Crystals of space group Pm compared by formation energy and mean nearest-neighbour distance

Here you will find 18 crystals of space group Pm, each with its formation energy and mean nearest-neighbour distance as calculated in VASP at the PBE level.

```
crystal        formation energy (eV/atom)  mean nearest-neighbour distance (Å)
NiPt7Si8                            −0.65                               2.4080
Ni5Ir3Si6Ge2                        −0.50                               2.3457
HfTiH2                              −0.36                               1.9131
ZnBe2Al2Pd                          −0.01                               2.3440
Al2Ga3In5Sb10                       −0.12                               2.7487
LiAgH2O2                            −0.94                               1.3657
Si3Ge2C                              0.30                               2.1349
HfTi2IrSi4                          −0.62                               2.5131
Pd2SiGe                             −0.44                               2.5265
CdSnO2                              −1.09                               2.1549
Ti3WSi4                             −0.57                               2.4746
In10SbAsP8                          −0.20                               2.5935
Sc3GaTe5Se                          −1.01                               2.7547
Na2SbH2Br                           −0.47                               2.2498
Sc3BiTe4Se2                         −1.05                               2.7995
NbIr2MoO8                           −1.51                               1.9886
Sc3B5As8                            −0.14                               2.1328
YAlGa3In3N8                         −0.41                               2.0170
```

The mean nearest-neighbour distance does not follow the formation energy in any clear way here.